Here are 11 point defects in crystals that contain silicon with their distance to the site's neighbours, maximum gap near the Fermi level and change in volume per atom. Every value comes from a PBE calculation in VASP 6.6.1.

| crystal | crystal structure | defect | mean distance to neighbours (Å) | max. gap near the Fermi level (eV) | change in volume (%) |
|---|---|---|---|---|---|
| Si3Ge | P3m1 | As-doped, cell of 36 atoms | 2.4839 | 0.3 | 0.42 |
| SiGeSn2O8 | Cmm2 | Sb-doped, cell of 24 atoms | 2.0925 | 0.5 | 1.65 |
| SiSn3O8 | Cmmm | Cl-doped, cell of 24 atoms | 2.4381 | 0.5 | 9.66 |
| Si5Ge | P3m1 | C-doped, cell of 36 atoms | 2.0077 | 0.5 | -3.75 |
| Si | diamond | 1.85% Al | 2.4278 | 0.5 | 0.57 |
| TiSi3C4 | P3m1 | Al-doped, cell of 32 atoms | 2.0090 | 0.8 | 1.08 |
| SiC | Imm2 | 6.25% N, +2.25% biaxial strain in the (110) plane | 1.9596 | 1.0 | -0.47 |
| ZnSiN2 | P3m1 | Bi-doped, +1.2% biaxial strain in the (0001) plane, cell of 36 atoms | 2.1593 | 1.1 | 0.99 |
| Si7SnC8 | Pm | 12.5% N | 1.9237 | 1.3 | -1.05 |
| SiPbB2O6 | R-3 | In-doped, cell of 40 atoms | 2.5402 | 2.4 | -1.31 |
| HfSiO4 | I4_1/amd | Bi-doped, cell of 36 atoms | 2.3122 | 3.5 | 2.56 |

In-doped SiPbB2O6 has the largest distance to the site's neighbours in the table, 2.5402 Å, while Si7SnC8 with 12.5% N has the smallest, 1.9237 Å. In this table, change in volume per atom and distance to the site's neighbours show no clear relation. Split the table: the 3 crystals that contain carbon average 1.9641 Å in distance to the site's neighbours, the remaining ones 2.3077 Å.